# Crystals with the spinel structure, calculated effective electron mass and minimum direct gap

I calculated the effective electron mass and minimum direct gap for 6 crystals with the spinel structure with PBE, using SIESTA 5.4.2, and list the results below. Structural relaxation was done separately, with PBEsol, before these runs. I did not calculate the mean atomic mass. It follows from the chemical formula.

| crystal | electron mass (mₑ) | mean atomic mass (u) | minimum direct gap (eV) |
|---|---|---|---|
| MgRh2O4 | 0.58 | 42.02 | 1.1 |
| In2CdS4 | 0.12 | 67.18 | 1.5 |
| ZnIn2S4 | 0.13 | 60.47 | 1.6 |
| MgIn2S4 | 0.37 | 54.60 | 1.8 |
| MgGa2O4 | 0.29 | 32.54 | 3.3 |
| MgAl2O4 | 0.43 | 20.32 | 5.3 |

As a rule, a larger minimum direct gap goes with a lower mean atomic mass here, with some exceptions. The tendency does not hold for ZnIn2S4 and MgRh2O4. Although ZnIn2S4 has the larger minimum direct gap, 1.6 eV compared with 1.1 eV, its mean atomic mass of 60.47 u is higher than the 42.02 u of MgRh2O4. Mean minimum direct gap: 1.6 eV for the 3 crystals that contain indium, 3.2 eV for the rest. Of all entries, MgAl2O4 shows the largest minimum direct gap (5.3 eV) and MgRh2O4 the smallest (1.1 eV).